# A table of minimum direct gap and effective hole mass for crystals of space group Pmma

I calculated the minimum direct gap and effective hole mass of 6 crystals of space group Pmma with PBEsol, using GPAW 26.7.0, and the values are collected below. The mean atomic mass is not a calculated result but follows from the formula.

| crystal | minimum direct gap (eV) | mean atomic mass (u) | hole mass (mₑ) |
|---|---|---|---|
| SiGe | 0.50 | 50.36 | 0.1 |
| Si5Ge | 0.57 | 35.51 | 0.2 |
| KNaLi2Te2 | 2.00 | 55.19 | 0.5 |
| AlHgNO | 1.91 | 64.39 | 1.2 |
| ZrTiO4 | 2.22 | 33.85 | 1.7 |
| ZrGeO4 | 2.60 | 37.98 | 2.1 |

Crystals with a larger effective hole mass mostly have a larger minimum direct gap as well. An exception to this tendency: AlHgNO has an effective hole mass of 1.2 mₑ, above the 0.5 mₑ of KNaLi2Te2, but its minimum direct gap (1.91 eV) is smaller than that of KNaLi2Te2 (2.00 eV). Averaged over the 3 crystals that contain oxygen, the minimum direct gap is 2.24 eV, against 1.02 eV for the rest.